Results for crystals of space group Pmm2: Poisson's ratio, Young's modulus and Debye temperature

This table collects the Poisson's ratio, Young's modulus and Debye temperature of 7 crystals of space group Pmm2. Each value was calculated in MACE 0.3.16 with MACE-MPA-0.

| crystal | Poisson's ratio | Young's modulus (GPa) | elastic Debye temperature (K) |
|---|---|---|---|
| ZnCdFeNi | 0.3526 | 92 | 276.7 |
| Mo2AsN | 0.3913 | 146 | 347.0 |
| TiVSi2 | 0.3351 | 151 | 485.0 |
| Al8Co3NiCu3Pt | 0.3382 | 160 | 422.8 |
| BaSrHfTiO6 | 0.2459 | 209 | 490.8 |
| TiFeCoNi | 0.3582 | 144 | 386.8 |
| NiCu2Ir | 0.3306 | 175 | 329.1 |

For most pairs of crystals, the one with the higher Young's modulus has the lower Poisson's ratio. One counterexample is Mo2AsN, whose Young's modulus of 146 GPa is higher than that of ZnCdFeNi (92 GPa). Its Poisson's ratio of 0.3913 is nevertheless higher than the 0.3526 found for ZnCdFeNi. With 209 GPa, the Young's modulus of BaSrHfTiO6 is the highest in the table. That of ZnCdFeNi, 92 GPa, is the lowest.